**Films that contain oxygen: electron affinity, ionisation energy and band gap**

For 16 films that contain oxygen, the electron affinity, ionisation energy and band gap were calculated in the unnamed code with HSE03. The results are tabulated here. The structures used here were first relaxed with PBEsol.

\begin{tabular}{lrrrrr}
\hline
crystal & crystal structure & film & electron affinity (eV) & ionisation energy (eV) & band gap (eV) \\
\hline
ScInO3(11-20) & R3c & 10.8 Å & 4.1 & 7.37 & 3.3 \\
Y2Hf2O7(010) & C2/m & 4.7 Å & 1.7 & 5.92 & 4.2 \\
Y2Si2O7(110) & C2/m & 16.1 Å & 1.7 & 7.28 & 5.6 \\
ZrSeO(001) & P2\_13 & 11.6 Å & 2.7 & 4.87 & 2.1 \\
Zn2CuPbO4(110) & – & 8 Å, Pb at the surface & 4.0 & 5.59 & 1.6 \\
ScZnGaO4(11-20) & R3m & 6.5 Å & 2.9 & 7.04 & 4.1 \\
Li2NbBiO6(11-20) & R-3 & 7.8 Å & 5.8 & 7.96 & 2.2 \\
AlBiO3(11-20) & R-3 & 7.6 Å & 3.1 & 6.70 & 3.6 \\
Zn2CuGeO4(110) & – & 8 Å, Ge at the surface & 3.7 & 6.08 & 2.3 \\
TaAlO4(001) & C2/m & 18.4 Å & 2.6 & 7.78 & 5.2 \\
Li10V3Al5Co2O20(100) & – & 10 Å, Co at the surface & 3.9 & 4.25 & 0.4 \\
Sc2TiSiO7(010) & Cm & 4.3 Å & 1.5 & 6.15 & 4.6 \\
SnO2(010) & Pbca & 4.8 Å & 5.6 & 9.26 & 3.7 \\
KLaTi2O6(100) & I-42m & 5.5 Å & 1.4 & 5.88 & 4.5 \\
NbVO5(010) & Cm & 9.2 Å & 4.7 & 7.58 & 2.9 \\
YNbO4(100) & P2\_1 & 10.2 Å & 3.8 & 7.70 & 3.9 \\
\hline
\end{tabular}

Li10V3Al5Co2O20(100) sits at the bottom in band gap with 0.4 eV. Y2Si2O7(110) sits at the top with 5.6 eV. In most cases, the band gap is smaller where the electron affinity is larger. One case against the trend: for SnO2(010) the electron affinity is 5.6 eV and the band gap is 3.7 eV, for ZrSeO(001) the electron affinity is 2.7 eV and the band gap is 2.1 eV. The larger electron affinity here comes with the larger band gap. Li2NbBiO6(11-20) compared with Li10V3Al5Co2O20(100) is an exception too. Although the electron affinity of Li2NbBiO6(11-20) is larger (5.8 eV against 3.9 eV), its band gap is larger: 2.2 eV against 0.4 eV. The 3 crystals that contain yttrium have a mean band gap of 4.6 eV, the others one of 3.1 eV.